**Results for crystals that contain lithium: band gaps**

The table lists the band gaps of 11 crystals that contain lithium, calculated with AM05 in Elk 10.4.9. The crystal structures were relaxed beforehand with a different method, r2SCAN. Mean atomic mass is derived from the formula, not from the calculations.

| crystal | mean atomic mass (u) | band gap (eV) |
|---|---|---|
| LiSiPb (P6_3/mmc) | 81 | 0.000 |
| LiPtSi (half-Heusler) | 77 | 0.000 |
| Li3AgSe2 (R-3m) | 48 | 1.372 |
| LiInO2 (P4/mmm) | 38 | 0.000 |
| LiInO2 (R-3m) | 38 | 2.009 |
| LiMg2Ge (F-43m) | 32 | 0.000 |
| SrLiO2 (P4/mmm) | 32 | 0.000 |
| Li4Cl3F (Pm-3m) | 19 | 5.889 |
| Li2ClF (P4/mmm) | 17 | 6.541 |
| Li4ClF3 (Pm-3m) | 15 | 7.572 |
| LiF (rock salt) | 13 | 9.323 |

The 4 crystals that contain fluorine have a mean band gap of 7.331 eV. The others average 0.483 eV. Most crystals with a larger band gap show a lower mean atomic mass. Compare Li3AgSe2 and LiMg2Ge. The band gap is 1.372 eV for Li3AgSe2 and 0.000 eV for LiMg2Ge, and the mean atomic mass is 48 u for Li3AgSe2 and 32 u for LiMg2Ge. The crystal with the larger band gap thus has the higher mean atomic mass, against the tendency.